### Volume per atom and density of states near the Fermi level across crystals that contain sulfur

For 6 crystals that contain sulfur, the volume per atom and density of states near the Fermi level were calculated with PBE+D3(BJ), using the unnamed plane-wave code. The results are collected in the table that follows.

| crystal | volume per atom (Å³) | DOS within 0.2 eV of the Fermi level (states/eV per atom) |
|---|---|---|
| NbSn2SeS5 (P3m1) | 21.614 | 0.3 |
| TiSnS4 (P2/m) | 20.483 | 0.2 |
| NbMoSe2S2 (Cm) | 18.841 | 0.5 |
| NbSbS4 (P2/m) | 21.409 | 0.2 |
| TaS2 (fluorite) | 17.762 | 1.3 |
| TaReTeS3 (P3m1) | 18.881 | 0.6 |

Where the density of states near the Fermi level is higher, the volume per atom is generally smaller. One departure from the rule concerns NbSn2SeS5 and TiSnS4. Although NbSn2SeS5 has the higher density of states near the Fermi level (0.3 states/eV per atom, compared with 0.2 states/eV per atom), its volume per atom of 21.614 Å³ is larger than the 20.483 Å³ of TiSnS4. The volume per atom ranges from 17.762 Å³ for TaS2 to 21.614 Å³ for NbSn2SeS5. Separating out the 3 crystals that contain niobium gives an average volume per atom of 20.621 Å³ for this group and 19.042 Å³ for all others.